Calculations with r2SCAN in VASP 6.6.1 gave the work function and density of states near the Fermi level of 11 films with (10-11) faces, which the table reports.

| crystal | crystal structure | film | work function (eV) | DOS within 0.2 eV of the Fermi level (states/eV per atom) |
|---|---|---|---|---|
| Ru(10-11) | hcp | 4.1 Å | 4.982 | 1.08 |
| CdIr4(10-11) | R-3m | 4.7 Å | 4.977 | 1.18 |
| Sb3Te2(10-11) | R-3m | 10.9 Å | 4.865 | 0.28 |
| Ag(10-11) | R-3m | 12.3 Å | 4.372 | 0.27 |
| TaVB4(10-11) | – | 8 Å, Ta at the surface | 4.323 | 0.28 |
| NbB2(10-11) | P6/mmm | 8.3 Å | 4.250 | 0.23 |
| Ta6V7(10-11) | R-3m | 4.3 Å | 4.132 | 1.47 |
| Ti(10-11) | hcp | 11.0 Å | 3.937 | 1.55 |
| MgB2(10-11) | P6/mmm | 6.3 Å | 3.720 | 0.35 |
| ZrO(10-11) | P-62m | 7.8 Å | 3.160 | 0.29 |
| BaSi2(10-11) | P6/mmm | 14.5 Å | 3.057 | 0.37 |

The density of states near the Fermi level is highest for Ti(10-11), at 1.55 states/eV per atom, and lowest for NbB2(10-11), at 0.23 states/eV per atom. The work function and the density of states near the Fermi level appear unrelated in these data. The 3 crystals that contain boron have a mean density of states near the Fermi level of 0.29 states/eV per atom, the others a mean of 0.81 states/eV per atom.